### Band gap and effective hole mass of single layers that contain sulfur

Using SIESTA at the LDA level, we obtain the band gap and effective hole mass for 6 single layers that contain sulfur. The table below summarizes them. A relaxation with PBE+D3(BJ) precedes these calculations and fixes the crystal structures.

```
crystal    band gap (eV)  hole mass (mₑ)
GaInS2             1.953             3.5
In4Se3S            1.651             3.3
In4TeSeS2          1.326             0.3
Sn2SeS3            0.958             0.4
Sb4Te3S3           0.839             0.4
Hf4TiS10           0.544             0.2
```

Among these crystals, GaInS2 has the largest band gap, 1.953 eV, and Hf4TiS10 the smallest, 0.544 eV. The table shows a general tendency for the effective hole mass to rise as the band gap rises.

Compare In4TeSeS2 with Sb4Te3S3. The band gap of In4TeSeS2 is larger (1.326 eV against 0.839 eV), while its effective hole mass is smaller (0.3 mₑ against 0.4 mₑ). The 3 crystals that contain indium have a mean band gap of 1.643 eV, the others one of 0.780 eV.